Lattice thermal conductivity at 300 K, refractive index, birefringence and elastic constant C33 for a set of crystals that contain silicon

This table lists 10 crystals that contain silicon with their lattice thermal conductivity at 300 K, refractive index, birefringence and elastic constant C33. All values were calculated with PBEsol in VASP.

| crystal | structure | lattice thermal conductivity at 300 K (W/(m K)) | long-wavelength refractive index | birefringence, extraordinary less ordinary index | C33 (GPa) |
|---|---|---|---|---|---|
| SiS2 | I-42d | 10 | 2.3 | 0.0277 | 48.3 |
| ZrSiO4 | I4_1/amd | 20 | 2.0 | 0.0536 | 465.4 |
| MgSiO3 | R-3 | 24 | 1.8 | −0.0353 | 352.2 |
| TiSiO4 | I-4m2 | 24 | 2.2 | 0.0673 | 310.1 |
| SiSe2 | I-42d | 5 | 2.6 | 0.0210 | 38.1 |
| SiC | R3m | 383 | 2.7 | 0.0515 | 545.8 |
| ZnSiN2 | R-3m | 13 | 2.6 | 0.1602 | 500.0 |
| SiGe5N8 | R-3m | 48 | 2.6 | −0.0199 | 562.8 |
| SiO2 | rutile | 84 | 1.9 | 0.0476 | 716.3 |
| SiGeO4 | I-4 | 12 | 1.6 | 0.0117 | 63.2 |

Across the table, a higher lattice thermal conductivity at 300 K is mostly found in crystals whose elastic constant C33 is higher. Not every pair follows this. ZnSiN2 has a higher elastic constant C33 than TiSiO4, 500.0 GPa against 310.1 GPa, yet its lattice thermal conductivity at 300 K is lower: 13 W/(m K) against 24 W/(m K). At the top end of the lattice thermal conductivity at 300 K range stands SiC with 383 W/(m K). The bottom end is SiSe2 with 5 W/(m K).